Calculated density, volume per atom and transverse speed of sound of crystals of space group I4_1md

We calculated the density, volume per atom and transverse speed of sound of 15 crystals of space group I4_1md with PBEsol in the unnamed plane-wave code. The results are collected in the table. Unlike the other columns, the mean atomic mass requires no calculation beyond the formula.

| crystal | mean atomic mass (u) | density (g/cm³) | volume per atom (Å³) | transverse speed of sound (km/s) |
|---|---|---|---|---|
| VSiO4 | 23.8 | 4.535 | 8.729 | 5.705 |
| TiNbCN | 41.7 | 6.777 | 10.217 | 5.486 |
| NbN | 53.5 | 8.324 | 10.665 | 5.470 |
| ZrNbCN | 52.5 | 7.599 | 11.481 | 4.887 |
| NbVO4 | 34.6 | 5.343 | 10.765 | 4.415 |
| HfNbCN | 74.4 | 10.932 | 11.294 | 4.160 |
| AlIrO4 | 47.2 | 8.062 | 9.722 | 3.882 |
| TiMoC | 51.9 | 6.836 | 12.617 | 3.489 |
| TiMoN | 52.6 | 7.400 | 11.805 | 3.485 |
| GaIrO4 | 54.3 | 8.784 | 10.270 | 3.361 |
| IrRuO4 | 59.5 | 9.516 | 10.391 | 3.299 |
| LaAlGe | 79.5 | 5.787 | 22.816 | 3.016 |
| InIrO4 | 61.8 | 8.799 | 11.670 | 2.576 |
| In2TeS2 | 84.3 | 4.499 | 31.102 | 1.534 |
| LaIrGe | 134.6 | 10.118 | 22.088 | 1.494 |

- Among these crystals, the transverse speed of sound is highest for VSiO4, at 5.705 km/s, and lowest for LaIrGe, at 1.494 km/s.
- As a tendency, the transverse speed of sound is lower for the crystals with a higher mean atomic mass.
- The tendency fails for NbN and AlIrO4. Although NbN has the higher mean atomic mass, 53.5 u against 47.2 u, its transverse speed of sound of 5.470 km/s is higher than the 3.882 km/s of AlIrO4.
- The transverse speed of sound decreases steadily down the group in the series AlIrO4 3.882 km/s, GaIrO4 3.361 km/s, InIrO4 2.576 km/s.